# Electron affinity, mean nearest-neighbour distance, ionisation energy and band gap, computed for films with (11-20) faces that contain antimony

Listed are 17 films with (11-20) faces that contain antimony. For each, electron affinity, mean nearest-neighbour distance, ionisation energy and band gap were calculated with PBEsol, using VASP.

| crystal | crystal structure | film | electron affinity (eV) | mean nearest-neighbour distance (Å) | ionisation energy (eV) | band gap (eV) |
|---|---|---|---|---|---|---|
| Ga3SbAsP(11-20) | P3m1 | 6.1 Å | 4.8 | 2.4305 | 5.003 | 0.153 |
| Mg5Si5Sb2As8(11-20) | – | 10 Å, Sb at the surface | 4.3 | 2.4003 | 4.634 | 0.307 |
| Al2Ga4Sb3As3(11-20) | – | 8 Å, Sb at the surface | 4.1 | 2.4718 | 4.524 | 0.426 |
| AlBSbAs(11-20) | R3m | 7.7 Å | 4.4 | 2.1940 | 4.990 | 0.548 |
| Al2SbAs(11-20) | R3m | 12.6 Å | 4.4 | 2.5053 | 4.972 | 0.621 |
| AlInSbAs(11-20) | P3m1 | 13.0 Å | 4.2 | 2.5456 | 4.920 | 0.769 |
| Al4GaSb2As3(11-20) | R3m | 8.3 Å | 4.3 | 2.5068 | 5.060 | 0.795 |
| GaInSbP(11-20) | R3m | 8.4 Å | 4.0 | 2.4987 | 4.829 | 0.831 |
| GaSb(11-20) | wurtzite | 8.6 Å | 3.9 | 2.6264 | 4.793 | 0.886 |
| ZnSiSbAs(11-20) | R3m | 4.1 Å | 4.3 | 2.3685 | 5.224 | 0.907 |
| Ga4InSb5(11-20) | R3m | 4.4 Å | 3.9 | 2.6280 | 4.836 | 0.944 |
| Ga2InSb3(11-20) | P3m1 | 4.4 Å | 3.9 | 2.6422 | 4.839 | 0.981 |
| AlSb(11-20) | – | 11 Å, Sb at the surface | 3.9 | 2.6507 | 5.006 | 1.063 |
| Ga3SbAs2(11-20) | P3m1 | 4.1 Å | 3.8 | 2.4398 | 5.092 | 1.261 |
| AlGa4Sb2As3(11-20) | R3m | 4.1 Å | 3.8 | 2.4671 | 5.135 | 1.363 |
| In2SbP(11-20) | P3m1 | 4.4 Å | 3.7 | 2.5615 | 5.248 | 1.559 |
| AlGaSbAs(11-20) | P3m1 | 4.2 Å | 3.8 | 2.4562 | 5.383 | 1.577 |

- Of all entries, AlGaSbAs(11-20) has the largest band gap, at 1.577 eV, and Ga3SbAsP(11-20) the smallest, at 0.153 eV.
- A larger band gap mostly goes with a smaller electron affinity.
- Al4GaSb2As3(11-20) and Al2Ga4Sb3As3(11-20) do not follow this tendency. The band gap of Al4GaSb2As3(11-20) is larger (0.795 eV vs. 0.426 eV), yet its electron affinity is larger than that of Al2Ga4Sb3As3(11-20) (4.3 eV vs. 4.1 eV).